# The electronic permittivity, maximum zone-centre phonon frequency without LO shift and mean nearest-neighbour distance of crystals of space group C2/m from calculation

The table lists the calculated electronic permittivity, maximum zone-centre phonon frequency without LO shift and mean nearest-neighbour distance of 7 crystals of space group C2/m, obtained with PBEsol in VASP 6.6.1. The mean atomic mass is not computed but derived from the chemical formula.

```
crystal,electronic relative permittivity,mean atomic mass (u),"max. phonon at Γ, no LO shift (cm⁻¹)",mean nearest-neighbour distance (Å)
Mg5ZnS6,6.1,31.6,380.1,2.5630
ScAlCu2O4,6.0,32.9,719.6,1.8729
LuGaO3,4.4,58.5,701.6,1.9946
LiGaSiO4,3.4,24.1,969.1,1.7371
Lu2Si2O7,3.3,47.1,1088.2,1.7345
Y2Si2O7,3.3,31.5,1067.0,1.7462
Na2CO3,2.4,17.7,1439.1,1.6733
```

- The crystals with a higher maximum zone-centre phonon frequency without LO shift mostly have a lower electronic permittivity.
- ScAlCu2O4 runs against this tendency: its maximum zone-centre phonon frequency without LO shift is higher than that of LuGaO3 (719.6 cm⁻¹ vs. 701.6 cm⁻¹), but its electronic permittivity is higher (6.0 vs. 4.4).
- The mean electronic permittivity is 3.3 for the 3 crystals that contain silicon and 4.7 for the others.
- The electronic permittivity is highest for Mg5ZnS6 (6.1) and lowest for Na2CO3 (2.4).